This page gives calculated maximum shift of a host atom, density of states near the Fermi level, defect formation energy and outward shift of the neighbours for 11 point defects in crystals that contain platinum. The calculations were done in the unnamed plane-wave code at the r2SCAN level.

<table>
<tr><th>crystal</th><th>crystal structure</th><th>defect</th><th>max. shift of a host atom (Å)</th><th>DOS within 0.4 eV of the Fermi level (states/eV per atom)</th><th>defect formation energy (eV)</th><th>mean outward shift of neighbours (Å)</th></tr>
<tr><td>PtTeSe</td><td>P3m1</td><td>Se-on-Pt antisite, cell of 27 atoms</td><td>0.43</td><td>0.28</td><td>1.87</td><td>0.174</td></tr>
<tr><td>Tl2Pt</td><td>I4/mcm</td><td>Tl-on-Pt antisite, cell of 24 atoms</td><td>0.14</td><td>0.44</td><td>1.10</td><td>0.114</td></tr>
<tr><td>NiPtSi2</td><td>Pmc2_1</td><td>Si-on-Ni antisite, cell of 32 atoms</td><td>0.17</td><td>0.28</td><td>3.29</td><td>0.056</td></tr>
<tr><td>PdPtW</td><td>Imm2</td><td>Pd-on-W antisite, −1.2% biaxial strain in the (001) plane, cell of 27 atoms</td><td>0.06</td><td>0.59</td><td>0.54</td><td>0.023</td></tr>
<tr><td>Al3Pt2</td><td>P-3m1</td><td>Pt vacancy, cell of 44 atoms</td><td>0.10</td><td>0.19</td><td>0.58</td><td>-0.013</td></tr>
<tr><td>TiPt</td><td>Pmma</td><td>Pt-on-Ti antisite, cell of 32 atoms</td><td>0.13</td><td>0.82</td><td>2.28</td><td>-0.022</td></tr>
<tr><td>Zr3TiPt4Si4</td><td>Pm</td><td>Ti-on-Zr antisite (next to 6 Pt, 5 Si, 2 Ti and 2 Zr), cell of 24 atoms</td><td>0.06</td><td>0.32</td><td>0.58</td><td>-0.023</td></tr>
<tr><td>MnPt8</td><td>I4/mmm</td><td>Mn-on-Pt antisite (next to 1 Mn and 11 Pt), cell of 27 atoms</td><td>0.06</td><td>0.96</td><td>0.69</td><td>-0.026</td></tr>
<tr><td>Pt5Rh3</td><td>I4/mmm</td><td>Rh vacancy (next to 10 Pt and 2 Rh), cell of 31 atoms</td><td>0.06</td><td>1.52</td><td>0.78</td><td>-0.041</td></tr>
<tr><td>Ti4Ni3PtSi4</td><td>Pm</td><td>Si vacancy (site 1 of 4), cell of 23 atoms</td><td>0.18</td><td>0.62</td><td>3.96</td><td>-0.065</td></tr>
<tr><td>La8Pt5Ir</td><td>I-4</td><td>Pt-on-La antisite (next to 3 Pt), cell of 28 atoms</td><td>0.82</td><td>0.72</td><td>0.86</td><td>-0.729</td></tr>
</table>

Of all crystals in the table, the Se-on-Pt antisite in PtTeSe has the largest outward shift of the neighbours (0.174 Å) and the Pt-on-La antisite in La8Pt5Ir the smallest outward shift of the neighbours (-0.729 Å). There is a rough trend that the density of states near the Fermi level is lower where the outward shift of the neighbours is larger. The trend breaks for the Tl-on-Pt antisite in Tl2Pt and the Pt vacancy in Al3Pt2. The Tl-on-Pt antisite in Tl2Pt has an outward shift of the neighbours of 0.114 Å and the Pt vacancy in Al3Pt2 one of -0.013 Å, yet the density of states near the Fermi level is 0.44 states/eV per atom for the Tl-on-Pt antisite in Tl2Pt and 0.19 states/eV per atom for the Pt vacancy in Al3Pt2, so higher for the Tl-on-Pt antisite in Tl2Pt. For the defect energies, atoms are exchanged with the pure elements, and the defects carry no charge.